# Calculated band gap and elastic constant C44 of crystals that contain oxygen

Listed are 7 crystals that contain oxygen together with their band gap and elastic constant C44. The values were calculated in the unnamed plane-wave code with r2SCAN+rVV10.

```
crystal    structure  band gap (eV)  C44 (GPa)
Al2O3           R-3c           7.15     152.88
Mg3ZnO4         R-3m           4.14      97.70
Lu2Zr2O7       Fd-3m           2.74      88.48
ScAlIn2O6      P-6m2           2.87      88.28
TiSnPb2O6       P4mm           2.79      51.13
FeH2O2         P-3m1           0.80      29.32
InAgO2          R-3m           0.72       7.77
```

The highest elastic constant C44 in the table belongs to Al2O3 (152.88 GPa), the lowest to InAgO2 (7.77 GPa). In general, a higher elastic constant C44 goes together with a larger band gap in this set, although the relation is not strict. The tendency does not hold for Lu2Zr2O7 and ScAlIn2O6. With an elastic constant C44 of 88.48 GPa, Lu2Zr2O7 exceeds ScAlIn2O6 (88.28 GPa) in this respect, but its band gap of 2.74 eV is smaller than that of ScAlIn2O6, which is 2.87 eV.